### Change in volume per atom and gap between filled and empty levels for a set of point defects in crystals that contain chlorine

We calculated change in volume per atom and gap between filled and empty levels for 8 point defects in crystals that contain chlorine with rev-vdW-DF2. VASP was used for all runs. The results are listed below.

```
crystal   crystal structure                                            defect  change in volume (%)  gap between filled and empty levels (eV)
CdHgPCl                Pmm2                                            25% Te                 -1.28                                     0.000
NiCl2                  R-3m  12.5% Se, −2% biaxial strain in the (0001) plane                  0.09                                     0.000
MgZnCl4               P-4m2                                          3.12% Se                  0.66                                     0.952
SbI3Cl8                 P-1                                          11.1% Se                  1.52                                     0.091
CuBiSCl2               Cmcm                                          16.7% Zn                  1.89                                     0.000
CrCl3                   R-3                        Cd-doped, cell of 32 atoms                  2.58                                     0.000
BeCl2                  Ibam                                             5% Te                  3.81                                     0.823
BiSCl                  Pnma                                            25% Sb                  6.09                                     0.000
```

We find no clear trend of the gap between filled and empty levels with the change in volume per atom in this set. Of all crystals listed, BiSCl with 25% Sb has the largest change in volume per atom (6.09 %) and CdHgPCl with 25% Te the smallest (-1.28 %).